The rows hold 13 crystals that contain calcium. Their effective electron masses are calculated values, obtained with r2SCAN in VASP 6.6.1. All crystal structures had been relaxed with PBEsol before these calculations. The mean atomic mass is not a calculated result. It follows from the formula.

| crystal | structure | electron mass (mₑ) | mean atomic mass (u) |
|---|---|---|---|
| CaIn2Se4 | Aem2 | 0.24 | 84 |
| CaLiAgS2 | I-4m2 | 0.27 | 44 |
| Ca2ZrSnO6 | P4/mmm | 0.34 | 39 |
| SrCaSb4O12 | P-31m | 0.42 | 45 |
| BaCaHf2O6 | P4/mmm | 0.48 | 63 |
| SrCaHf2O6 | Fm-3m | 0.50 | 58 |
| CaHfO3 | cubic perovskite | 0.51 | 53 |
| CaCdF4 | Cmmm | 0.57 | 38 |
| CaHgF4 | Cmmm | 0.61 | 53 |
| Ca2SeSO2 | R3m | 0.62 | 37 |
| CaMgCr4O8 | F-43m | 1.03 | 29 |
| Ca4Cl5F3 | P-43m | 1.31 | 33 |
| CaMgC2O6 | R-3 | 1.94 | 18 |

Where the mean atomic mass is higher, the effective electron mass is mostly smaller. Compare SrCaHf2O6 with CaLiAgS2. The mean atomic mass is 58 u for SrCaHf2O6 and 44 u for CaLiAgS2. The effective electron mass is 0.50 mₑ and 0.27 mₑ. So SrCaHf2O6 has the higher mean atomic mass and yet the larger effective electron mass. CaMgC2O6 has the largest effective electron mass in the table, 1.94 mₑ. CaIn2Se4 has the smallest effective electron mass, 0.24 mₑ.